**Calculated minimum direct gaps of crystals of space group P-4m2**

We calculated the minimum direct gaps of 11 crystals of space group P-4m2 with B3PW91, running PySCF, and the values are set out in the table below. Relaxation of the crystal structures had been carried out earlier, with PBEsol. Unlike the other columns, the mean atomic mass was not calculated but taken from the chemical formula.

```
crystal   mean atomic mass (u)  minimum direct gap (eV)
AlInP2                      51                    2.945
KTiCuN2                     36                    2.744
RbTiCuN2                    45                    2.647
LiInSe2                     70                    2.430
CsTiCuN2                    54                    2.362
KInSe2                      78                    2.167
GaBP2                       36                    1.948
AlInSbP                     74                    1.277
Ga2SbP                      73                    1.198
InAgSe2                     95                    0.729
InCuSe2                     84                    0.643
```

The mean atomic mass and the minimum direct gap largely ran against each other: a higher mean atomic mass usually came with a smaller minimum direct gap. An exception was found in LiInSe2 and GaBP2. Although the mean atomic mass was higher for LiInSe2 (70 u) than for GaBP2 (36 u), the minimum direct gap of LiInSe2 was larger: 2.430 eV against 1.948 eV.

KInSe2 and Ga2SbP also ran against the tendency. KInSe2 had the higher mean atomic mass, 78 u against 73 u, but its minimum direct gap was larger, 2.167 eV compared with 1.198 eV. The minimum direct gap decreased step by step along the series KTiCuN2 2.744 eV, RbTiCuN2 2.647 eV, CsTiCuN2 2.362 eV, in which one element moved down its group and nothing else changed.